## Calculated surface energy, density of states near the Fermi level, work function and mean nearest-neighbour distance for films that contain zirconium

Using CP2K with LDA, we calculated the surface energy, density of states near the Fermi level, work function and mean nearest-neighbour distance for 16 films that contain zirconium. The table shows what came out.

| crystal | crystal structure | film | surface energy (J/m²) | DOS within 0.2 eV of the Fermi level (states/eV per atom) | work function (eV) | mean nearest-neighbour distance (Å) |
|---|---|---|---|---|---|---|
| ZrGeSb(101) | P4/nmm | 10.4 Å | 1.4 | 0.347 | 4.84 | 2.7655 |
| ZrN(10-10) | NiAs type | 11.0 Å | 2.6 | 0.389 | 3.61 | 2.2192 |
| ZrTiMo2C4(010) | C2/m | 4.6 Å | 3.5 | 0.414 | 4.32 | 2.0652 |
| ZrB12(001) | Fm-3m | 3.7 Å | 4.1 | 0.446 | 6.21 | 1.7317 |
| ZrNiSi2(010) | Pmn2_1 | 11.3 Å | 2.4 | 0.473 | 3.74 | 2.3954 |
| ZrTiSi3Ge(100) | C2 | 8.7 Å | 1.8 | 0.481 | 4.35 | 2.5041 |
| ZrGe(010) | Pnma | 7.9 Å | 1.9 | 0.487 | 3.79 | 2.6003 |
| ZrCuSiAs(100) | P4/nmm | 7.3 Å | 1.9 | 0.496 | 4.83 | 2.4658 |
| ZrTiSi2Ge2(110) | F222 | 6.5 Å | 2.0 | 0.505 | 4.46 | 2.4972 |
| ZrTiSi2(010) | P2_1/m | 5.6 Å | 2.2 | 0.522 | 4.15 | 2.4665 |
| ZrAlC2(110) | P4/mmm | 11.4 Å | 1.4 | 0.601 | 4.40 | 2.1625 |
| ZrAl3(100) | I4/mmm | 5.9 Å | 2.0 | 0.658 | 4.35 | 2.7286 |
| ZrTe(010) | Pnma | 7.5 Å | 1.2 | 0.700 | 4.08 | 2.7860 |
| ZrTiN(100) | Pmn2_1 | 4.8 Å | 2.7 | 1.003 | 3.60 | 1.9982 |
| ZrCo2Si2(100) | I4/mmm | 5.6 Å | 3.0 | 1.056 | 4.76 | 2.2979 |
| Zr3Si2(100) | P4/mbm | 7.1 Å | 2.6 | 1.077 | 3.88 | 2.5879 |

The surface energy spans from 1.2 J/m² for ZrTe(010) to 4.1 J/m² for ZrB12(001). On the whole, the surface energy goes down as the mean nearest-neighbour distance goes up: where the mean nearest-neighbour distance is larger, the surface energy tends to be lower.

The tendency does not hold everywhere. Compare Zr3Si2(100) and ZrAlC2(110): the mean nearest-neighbour distance is 2.5879 Å for Zr3Si2(100) and 2.1625 Å for ZrAlC2(110), while the surface energy is 2.6 J/m² for Zr3Si2(100) and 1.4 J/m² for ZrAlC2(110), so the surface energy of Zr3Si2(100) is higher. The 4 crystals that contain germanium have a mean surface energy of 1.8 J/m², the others one of 2.5 J/m².